**Net spin moment per atom and mean nearest-neighbour distance for a set of single layers**

Below are the net spin moment per atom and mean nearest-neighbour distance of 11 single layers. All values come from calculations with PBE+D3(BJ) in GPAW.

```
crystal   net moment per atom (μB)  mean nearest-neighbour distance (Å)
MnBi2Te4                      0.71                                2.962
NiICl                         0.67                                2.537
CuCl2                         0.33                                2.293
CoO2                          0.33                                1.878
HfVSe4                        0.19                                2.559
VSe2                          0.19                                2.480
CaCuCl4                       0.17                                2.472
ScCuAsCl                      0.16                                2.476
Hf2VSe6                       0.13                                2.593
VPt2Se6                       0.12                                2.515
VAlSe4                        0.02                                2.492
```

The net spin moment per atom does not rise or fall with the mean nearest-neighbour distance in any consistent manner here. The 5 crystals that contain selenium have a mean net spin moment per atom of 0.13 μB. For the others, the mean is 0.40 μB.